**Degree of spin polarisation near the Fermi level and maximum atomic spin moment for a set of crystals of space group Cmmm**

Each row is one of 20 crystals of space group Cmmm. The columns give the degree of spin polarisation near the Fermi level and maximum atomic spin moment. These were calculated in FLEUR with LDA. Relaxation of the structures was done earlier, with PBEsol.

```
crystal	degree of spin polarisation (%)	max. spin moment of an atom (μB)
CoW7	25.35	1.1
Fe2CoIr	9.65	2.5
Mn2Co3Pt	7.50	2.5
FeIr2Sn3	67.29	1.5
Co3Cu	67.68	1.6
CoRu7	3.78	1.5
VMnO4	36.76	2.3
Fe2CoRh	56.04	2.8
FeNi3	66.26	2.5
Mn2AlB2	9.83	0.2
Cr4CN3	25.65	1.4
Fe2Co3Pt	54.36	2.7
Ni3Cu	56.14	0.4
Fe2CoPd	43.19	2.7
Fe2Ni5Pt	60.44	2.8
Co3Cu2Pt	69.13	1.6
FeCo2Sn3	63.58	1.2
FePd3	57.01	3.1
TiMnGa2	5.78	2.2
Ni3Ag	69.84	0.5
```

Knowing the degree of spin polarisation near the Fermi level does not help to predict the maximum atomic spin moment in this set. Ni3Cu and FePd3 have nearly the same degree of spin polarisation near the Fermi level, 56.14 % and 57.01 %. Their maximum atomic spin moment differs clearly: 0.4 μB against 3.1 μB. The degree of spin polarisation near the Fermi level ranges from 3.78 % for CoRu7 to 69.84 % for Ni3Ag.